Using the unnamed code with HSE06, we calculated the gap between filled and empty levels, distance to the site's neighbours and maximum atomic spin moment of 13 point defects in crystals that contain lanthanum. The results are tabulated here.

| crystal | crystal structure | defect | gap between filled and empty levels (eV) | mean distance to neighbours (Å) | max. spin moment of an atom (μB) |
|---|---|---|---|---|---|
| LaCO | C2/m | Gd-doped, cell of 24 atoms | 4.44 | 2.336 | 6.941 |
| La3NbO7 | Pnma | Eu-doped, cell of 44 atoms | 3.33 | 2.368 | 5.983 |
| LaAlO3 | R-3c | Co-doped, cell of 40 atoms | 2.95 | 1.965 | 3.183 |
| LiLa2FeO6 | R-3 | Ru-doped, cell of 40 atoms | 2.36 | 1.923 | 2.724 |
| Ba2LaRuO6 | P-1 | F-doped, cell of 40 atoms | 1.08 | 2.153 | 1.880 |
| LaVO4 | P2_1/c | Sn-doped, cell of 24 atoms | 2.49 | 1.972 | 0.797 |
| La2MgHfO6 | P2_1/c | 4.17% N | 2.32 | 2.333 | 0.703 |
| LaGaS2O | Pbcm | As-doped, cell of 40 atoms | 1.12 | 2.338 | 0.313 |
| La2MgGeO6 | R-3 | Sb-doped, cell of 70 atoms | 1.30 | 2.071 | 0.229 |
| La2O3 | P-3m1 | Cd-doped, cell of 45 atoms | 0.00 | 2.656 | 0.227 |
| BaLaAlS4 | P2_1/m | Sn-doped, cell of 28 atoms | 0.68 | 2.481 | 0.178 |
| LaGaSe2O | Pca2_1 | Ge-doped, cell of 40 atoms | 0.72 | 2.515 | 0.174 |
| LaCuO2 | R-3m | 12.5% Cd | 0.76 | 2.131 | 0.151 |

The data show a tendency for maximum atomic spin moment to be larger where gap between filled and empty levels is larger. For LaCuO2 with 12.5% Cd and Cd-doped La2O3, the trend is reversed: 0.76 eV against 0.00 eV in gap between filled and empty levels, but 0.151 μB against 0.227 μB in maximum atomic spin moment, so the maximum atomic spin moment of LaCuO2 with 12.5% Cd is smaller. The trend is also broken by La2MgHfO6 with 4.17% N, whose gap between filled and empty levels (2.32 eV) is larger than that of F-doped Ba2LaRuO6 (1.08 eV) but whose maximum atomic spin moment (0.703 μB) is smaller than the 1.880 μB found for F-doped Ba2LaRuO6. We find the smallest maximum atomic spin moment for LaCuO2 with 12.5% Cd, 0.151 μB, and the largest for Gd-doped LaCO, 6.941 μB.